Crystals of space group P4/mmm that contain ruthenium: volume per atom, Fermi velocity and density of states near the Fermi level

The following volume per atom, Fermi velocity and density of states near the Fermi level of 10 crystals of space group P4/mmm that contain ruthenium come from calculations I ran in VASP 6.6.1 with PBEsol.

| crystal | volume per atom (Å³) | mean Fermi velocity (×10⁵ m/s) | DOS within 0.2 eV of the Fermi level (states/eV per atom) |
|---|---|---|---|
| Nb2PtRu | 15.7 | 4.7 | 0.761 |
| MgRu | 15.1 | 3.7 | 1.399 |
| TiAgRu2 | 14.7 | 3.1 | 1.157 |
| Ti2RuMo | 14.7 | 5.3 | 0.733 |
| TiIrRu2 | 14.1 | 3.4 | 1.112 |
| Al3Ru | 14.0 | 7.2 | 0.303 |
| MnAl2Ru | 13.0 | 3.6 | 0.591 |
| Al2FeRu | 12.4 | 3.5 | 0.947 |
| Cu3Ru | 12.0 | 4.3 | 0.797 |
| Be2PtRu | 10.8 | 4.9 | 0.595 |

The density of states near the Fermi level is highest for MgRu and lowest for Al3Ru. On the whole, the density of states near the Fermi level falls as the Fermi velocity rises, though not for every pair. Nb2PtRu and MnAl2Ru go against this: Nb2PtRu has the higher Fermi velocity of the two (4.7 ×10⁵ m/s against 3.6 ×10⁵ m/s), yet its density of states near the Fermi level is higher (0.761 states/eV per atom against 0.591 states/eV per atom).